### Films that contain boron and their net spin moment per atom and work function

The table below covers 7 films that contain boron. The net spin moment per atom and work function in it were calculated with LDA, using VASP. One thing to keep in mind: the structures were relaxed beforehand with a different method, PBEsol.

```
crystal     crystal structure   film  net moment per atom (μB)  work function (eV)
Co2B(101)              I4/mcm  4.8 Å                     0.650                 5.2
CeB6(111)               Pm-3m  4.7 Å                     0.068                 4.3
FeB(001)                 Pnma  5.9 Å                     0.819                 5.1
MnB(001)                 Pnma  6.1 Å                     0.676                 5.1
Fe2B(101)              I4/mcm  8.0 Å                     1.155                 4.7
FeB4(010)                Pnnm  5.3 Å                     0.034                 6.1
FeNiB(110)               Fmmm  7.1 Å                     0.633                 4.9
```

The net spin moment per atom spans from 0.034 μB for FeB4(010) up to 1.155 μB for Fe2B(101). For work function and net spin moment per atom, there's no clear pattern across the table.